**Density and lattice parameter a of crystals of space group P6/mmm that contain silicon**

The table lists the density and lattice parameter a of 9 crystals of space group P6/mmm that contain silicon, all calculated with PBEsol in GPAW.

```
crystal,density (g/cm³),a (Å)
BaLaAl2Si2,4.3,4.35
NbCo6Si6,6.8,4.82
HfCo6Si6,7.6,4.85
ZrCo6Si6,6.6,4.86
LaRe3Si2,12.2,5.44
ZrPt6Si6,11.9,5.45
SrHfRu6Si4,8.7,5.47
LaIr3Si2,12.9,5.59
LaRu3Si2,8.4,5.61
```

Of the crystals in the table, LaRu3Si2 has the largest lattice parameter a, at 5.61 Å, and BaLaAl2Si2 the smallest, at 4.35 Å. Sorting the table by density shows the lattice parameter a increasing for the most part. The tendency fails for LaRe3Si2 relative to LaRu3Si2: the density is higher for LaRe3Si2 (12.2 g/cm³, as against 8.4 g/cm³), whereas the lattice parameter a is smaller (5.44 Å, as against 5.61 Å). Averaged over the 3 crystals that contain cobalt, the lattice parameter a is 4.84 Å, against 5.32 Å for the others.